Here are 16 crystals of space group P4/mmm with their elastic constant C13, mean nearest-neighbour distance and density of states near the Fermi level. Every value was computed with PBEsol, and the runs were done in GPAW 26.7.0.

```
crystal,C13 (GPa),mean nearest-neighbour distance (Å),DOS within 0.2 eV of the Fermi level (states/eV per atom)
NiIr,249,2.5691,1.208
Cr2FeRuN,168,2.0175,1.205
NiW,217,2.6303,0.915
PtWMo2,247,2.7675,0.809
TaPd,164,2.7860,0.746
SrCrO2,70,2.1084,0.734
AgMo,136,2.6421,0.685
BaPbBi2,35,3.5652,0.666
Ga2InCu,64,2.8728,0.417
ScAlSb2,32,2.8542,0.401
LuIn2Ge,56,3.0008,0.374
HfNbCN,105,2.2320,0.350
CdPtS2,56,2.5754,0.319
Ti2TaNbC4,114,2.1763,0.312
ZrHfSiGe,37,2.6792,0.245
WMoSi2Ge2,96,2.6258,0.145
```

Among these crystals, NiIr has the highest elastic constant C13, at 249 GPa, while ScAlSb2 has the lowest elastic constant C13, at 32 GPa. As a rule, though not without exceptions, a crystal with a higher density of states near the Fermi level in this table also has a higher elastic constant C13. Compare BaPbBi2 with Ti2TaNbC4: the density of states near the Fermi level is higher for BaPbBi2 (0.666 states/eV per atom against 0.312 states/eV per atom), while the elastic constant C13 is lower (35 GPa against 114 GPa).